Using SIESTA at the WC level, we computed the degree of spin polarisation near the Fermi level and density of states near the Fermi level of 13 crystals of four elements. The table collects these results. The structures used here were not relaxed with the same method: they had been relaxed with PBEsol beforehand. Mind that the mean atomic mass was not calculated in the same sense as the other columns: it is fixed by the chemical formula.

| crystal | degree of spin polarisation (%) | DOS within 0.2 eV of the Fermi level (states/eV per atom) | mean atomic mass (u) |
|---|---|---|---|
| Mn2Fe2Ni3Pt (Amm2) | 28.3 | 0.9 | 74 |
| Fe2CoPtB2 (Cm) | 47.5 | 0.8 | 65 |
| Sr2CoNiO6 (P4/mmm) | 77.1 | 0.8 | 39 |
| Fe2CoPdB2 (Cm) | 46.7 | 0.8 | 50 |
| Mn3Pd3AsP2 (P-6) | 18.9 | 0.7 | 69 |
| SrRu2PbO6 (I-42m) | 24.8 | 0.6 | 59 |
| BaMnSbF (P4/nmm) | 2.0 | 0.6 | 83 |
| Sr2RuSnO6 (I4/m) | 99.7 | 0.5 | 49 |
| Ba2VGeS6 (P-3m1) | 97.0 | 0.4 | 59 |
| Ca2TiFeO6 (P4/mmm) | 56.1 | 0.2 | 28 |
| Sr2TiFeO6 (P4/mmm) | 48.0 | 0.2 | 37 |
| TiFePb2O6 (P4/mmm) | 46.6 | 0.2 | 61 |
| Ba2TiFeO6 (P4/mmm) | 33.3 | 0.2 | 47 |

Crystals with a higher mean atomic mass mostly have a lower degree of spin polarisation near the Fermi level, although this is a tendency rather than a strict rule. Ba2VGeS6 and Ba2TiFeO6 go against this. The mean atomic mass is higher for Ba2VGeS6 (59 u) than for Ba2TiFeO6 (47 u), whereas the degree of spin polarisation near the Fermi level of Ba2VGeS6, 97.0 %, is higher than that of Ba2TiFeO6, 33.3 %. No crystal in the table exceeds Sr2RuSnO6 in degree of spin polarisation near the Fermi level (99.7 %), and none falls below BaMnSbF (2.0 %). Consider Ca2TiFeO6 56.1 %, Sr2TiFeO6 48.0 %, Ba2TiFeO6 33.3 %. Only one element changes, down a group, and the degree of spin polarisation near the Fermi level goes down at every step.